The table lists the shortest interatomic distances of 8 crystals that contain antimony, calculated with PBEsol in the unnamed plane-wave code. The mean atomic mass in the table is not a result of the calculations. It follows directly from the chemical formula.

| crystal | shortest distance (Å) | mean atomic mass (u) |
|---|---|---|
| PdSb (NiAs type) | 2.742 | 114.1 |
| Sb2Te3 (tetradymite) | 2.974 | 125.3 |
| PdSb2 (Pa-3) | 2.676 | 116.6 |
| SbN (rock salt) | 2.462 | 67.9 |
| Ca3SbN (Pm-3m) | 2.401 | 51.2 |
| PtSb2 (Pa-3) | 2.679 | 146.2 |
| InSb (Cmcm) | 2.957 | 118.3 |
| SnSb (CsCl type) | 3.237 | 120.2 |

The shortest interatomic distance is largest for SnSb and smallest for Ca3SbN. A higher mean atomic mass generally goes with a larger shortest interatomic distance, although not in every case. A departure from this pattern appears for PtSb2 and InSb. The mean atomic mass is higher for PtSb2 (146.2 u) than for InSb (118.3 u), yet the shortest interatomic distance is smaller for PtSb2 (2.679 Å) than for InSb (2.957 Å).